Here I collect 10 sheets that contain selenium together with their minimum direct gap and ionisation energy. All values come from my own r2SCAN+D4 calculations in VASP 6.6.1. Before these calculations, the structures had been relaxed with another method, namely PBE+D3(BJ).

```
crystal                          form  minimum direct gap (eV)  ionisation energy (eV)
InBiTeSe2                single layer                    0.714                     5.5
BiSbTe2Se                    2 layers                    0.623                     5.0
Bi2Sb4Te6Se3                 2 layers                    0.639                     5.0
In3TeSeS                 single layer                    1.963                     6.1
Ga2SeS                       2 layers                    2.241                     5.9
Bi2TeSe2                     3 layers                    0.913                     5.6
Bi2Se3                       2 layers                    0.753                     5.8
BiSb3Te4Se2              single layer                    1.162                     5.1
Al2SeS                       4 layers                    2.780                     5.8
GaSe          turned 180°, Se over Se                    2.164                     5.9
```

Broadly, I see minimum direct gap and ionisation energy rising and falling together here, in the sense that a larger minimum direct gap tends to come with a higher ionisation energy. Not every pair fits. For Al2SeS and In3TeSeS the minimum direct gap is 2.780 eV and 1.963 eV, the ionisation energy 5.8 eV and 6.1 eV, so Al2SeS has the lower ionisation energy in spite of its larger minimum direct gap. Among the 3 crystals that contain antimony, the ionisation energy averages 5.0 eV. Among the others it averages 5.8 eV.